**Band gaps of selected crystals with the wurtzite structure**

Using Quantum ESPRESSO 7.5 at the TPSS level, the band gaps were obtained for 9 crystals with the wurtzite structure. They are listed below. All structures were first relaxed using PBEsol. The mean atomic mass is not a calculated result. It follows from the formula.

```
crystal	band gap (eV)	mean atomic mass (u)
CdS	1.4	72.23
CuBr	0.8	71.72
CuCl	0.9	49.50
ZnS	2.5	48.72
LiBr	5.3	43.42
MgS	3.7	28.18
BeS	3.8	20.54
SiC	2.4	20.05
BN	5.3	12.41
```

Crystals with a higher mean atomic mass mostly have a smaller band gap. The tendency does not hold for LiBr and SiC. Although LiBr has the higher mean atomic mass of the two (43.42 u, 20.05 u), its band gap of 5.3 eV is larger than the 2.4 eV of SiC.